Below are 8 crystals of two elements. The columns give their density and volume per atom. These values come from PBE calculations in the unnamed code. The column for mean atomic mass needs no calculation. It follows directly from the formula.

```
crystal	structure	mean atomic mass (u)	density (g/cm³)	volume per atom (Å³)
BP2	I-42d	24	3.05	13.20
Sc2Hf	I4/mmm	89	6.32	23.52
InPd	CsCl type	111	10.17	18.07
Ti3Al2	P6/mmm	40	2.77	23.72
Y2Fe	P6/mmm	78	5.58	23.20
Ta2S3	Pm-3m	92	7.20	21.14
MnAs	WC type	65	7.40	14.56
Hf4C3	I-43m	107	13.31	13.37
```

The density ranges from 2.77 g/cm³ to 13.31 g/cm³. The low end is Ti3Al2. The high end is Hf4C3. Crystals with a higher mean atomic mass mostly have a higher density as well. This is a tendency, not a strict rule.

Sc2Hf and MnAs go against this tendency. Sc2Hf has the higher mean atomic mass, 89 u against 65 u. Yet its density is lower, 6.32 g/cm³ against 7.40 g/cm³. The volume per atom of Sc2Hf is 23.52 Å³. For MnAs it is 14.56 Å³. Density equals mean atomic mass divided by volume per atom. The larger volume outweighs the heavier atoms of Sc2Hf. This is why Sc2Hf is less dense than MnAs.